Below are 16 crystals that contain indium with their effective hole mass and band gap, each calculated with WC using FLEUR. Before these calculations, a relaxation with PBE fixed the crystal structures.

| crystal | hole mass (mₑ) | band gap (eV) |
|---|---|---|
| Ga5InAs3P3 (P3m1) | 0.1 | 0.34 |
| LiInO2 (P-6m2) | 1.5 | 0.35 |
| In2CdTe2Se2 (C2) | 0.2 | 0.62 |
| AlIn2AsP2 (P3m1) | 0.1 | 0.69 |
| ScAlIn2N4 (P2/m) | 0.5 | 0.73 |
| ZnGaInTe4 (I-4) | 0.2 | 0.80 |
| Y2ScInN4 (R-3m) | 0.4 | 0.80 |
| AlGaInP3 (P3m1) | 0.2 | 0.88 |
| Al2GaInN4 (P3m1) | 0.6 | 1.01 |
| In2BrCl (P4/mmm) | 0.3 | 1.02 |
| Sc2InBN4 (P3m1) | 0.6 | 1.04 |
| YInN2 (I4_1/amd) | 0.6 | 1.09 |
| AlIn3O6 (R3) | 3.1 | 1.48 |
| AlGaIn2O6 (P-6m2) | 1.9 | 1.54 |
| AlInO3 (R3c) | 2.6 | 2.20 |
| ScInO3 (R3c) | 1.7 | 2.65 |

The 5 crystals that contain oxygen have a mean effective hole mass of 2.2 mₑ, the others a mean of 0.3 mₑ. A larger effective hole mass generally goes along with a larger band gap in this table, although the trend is not strict. LiInO2 runs against this trend. Its effective hole mass is larger than that of AlGaInP3 (1.5 mₑ against 0.2 mₑ), yet its band gap is smaller (0.35 eV against 0.88 eV). Calculations of this kind do not show whether all of these crystals can be made. Some of them exist only on paper.